This table gives the net spin moment per atom, degree of spin polarisation near the Fermi level and formation energy of 6 crystals of space group R-3m that contain nitrogen. The figures were calculated, using PBE within SIESTA 5.4.2. We include the mean atomic mass for comparison, but it is derived from the formula rather than from the calculations.

```
crystal	net moment per atom (μB)	mean atomic mass (u)	degree of spin polarisation (%)	formation energy (eV/atom)
Zr3CrN4	0.25	47.7	17.39	-1.64
Nb3CrN4	0.30	48.3	3.29	-1.06
CrW3N4	0.37	82.4	17.80	-0.25
ZrCr3N4	0.99	37.9	35.93	-0.91
Ta3CrN4	0.29	81.4	5.17	-0.98
Ni4N	0.29	49.8	54.35	0.23
```

The formation energy and the degree of spin polarisation near the Fermi level tend to rise together: a higher formation energy mostly goes with a higher degree of spin polarisation near the Fermi level. Compare Nb3CrN4 with Zr3CrN4. The formation energy is -1.06 eV/atom for Nb3CrN4 and -1.64 eV/atom for Zr3CrN4, so Nb3CrN4 has the higher formation energy, but its degree of spin polarisation near the Fermi level is lower: 3.29 % against 17.39 %. Of the crystals listed, Ni4N has the highest degree of spin polarisation near the Fermi level (54.35 %) and Nb3CrN4 the lowest (3.29 %).